Computed band gap, effective hole mass and effective electron mass of selected crystals that contain oxygen

The table below lists the band gap, effective hole mass and effective electron mass of 13 crystals that contain oxygen. All values were calculated with revPBE+D3(BJ) in CP2K 2026.2. Before these calculations, the structures were relaxed with a different method, PBEsol.

```
crystal       structure  band gap (eV)  hole mass (mₑ)  electron mass (mₑ)
Lu2MgO4          I4/mmm            3.4            1.33               0.356
Ba8P4H2O         I4/mmm            0.7            0.33               0.210
LaLuO3             R-3c            4.0            0.93               0.582
ZnO         zinc blende            0.8            0.41               0.143
Ba8As4H2O        I4/mmm            0.7            0.31               0.330
Si3SnO8              C2            3.7            3.55               0.823
Al3Cu2AgO6         C2/m            1.6            1.48               0.619
Ge3SnO8            Cmmm            1.0            1.46               0.197
Lu2ZnO4          I4/mmm            0.8            0.70               0.347
La2AlGaO6          I4/m            3.5            1.22               0.517
SiGeO4           I4_1md            2.9            1.34               0.335
Si2As3PO14           P1            2.6            2.46               0.516
SrSO3            P2_1/m            4.5            2.24               1.027
```

In most cases, a larger effective electron mass goes together with a larger band gap. The trend does not hold for Al3Cu2AgO6 and Lu2MgO4. Although Al3Cu2AgO6 has the larger effective electron mass of the two (0.619 mₑ against 0.356 mₑ), its band gap is smaller than that of Lu2MgO4 (1.6 eV against 3.4 eV). Ba8As4H2O and SiGeO4 have nearly the same effective electron mass (0.330 mₑ and 0.335 mₑ), but their band gap differs clearly: 0.7 eV for Ba8As4H2O and 2.9 eV for SiGeO4.

With revPBE+D3(BJ), calculated band gaps tend to be smaller than measured values. Whether all of these crystals can be made is not something these calculations show, and some exist only on paper.